## A table of calculated band gap, density and volume per atom for crystals of space group Imm2 that contain phosphorus

Using VASP 6.6.1 and PBEsol, we determined the band gap, density and volume per atom of 14 crystals of space group Imm2 that contain phosphorus. The table summarizes these results. The mean atomic mass in the table was obtained directly from the formula and not from the calculations.

```
crystal      band gap (eV)  density (g/cm³)  mean atomic mass (u)  volume per atom (Å³)
AlB2P3                 0.3              2.8                    24                14.152
GaB2P3                 0.4              3.6                    31                13.977
InB2P3                 0.0              4.2                    38                15.103
AlGa4P5                1.5              3.8                    46                20.178
Al5As4P                1.3              3.5                    47                22.401
Ga5AsP3N               0.5              4.8                    53                18.527
Al2In3As2P3            0.9              4.4                    64                24.289
Nb6AsP5                0.0              6.9                    66                15.800
Ga2SbAsP2              0.0              4.9                    66                22.317
TaNb3P4                0.0              7.8                    73                15.552
TaNb5As2P4             0.0              7.9                    77                16.057
Al2In5As6P             0.2              5.0                    79                26.204
In3SbP2                0.0              5.2                    88                28.187
GaIn4Sb3P2             0.0              5.4                    96                29.287
```

The volume per atom ranged from 13.977 Å³ for GaB2P3 to 29.287 Å³ for GaIn4Sb3P2. In general, a larger volume per atom went together with a higher mean atomic mass, although not in every case.

Against this tendency, the volume per atom of Al5As4P (22.401 Å³) exceeded that of TaNb3P4 (15.552 Å³), while the mean atomic mass of Al5As4P, at 47 u, was lower than that of TaNb3P4, at 73 u. In the series AlB2P3 14.152 Å³, GaB2P3 13.977 Å³, InB2P3 15.103 Å³, where only one element changed down its group, the volume per atom rose at some steps and fell at others.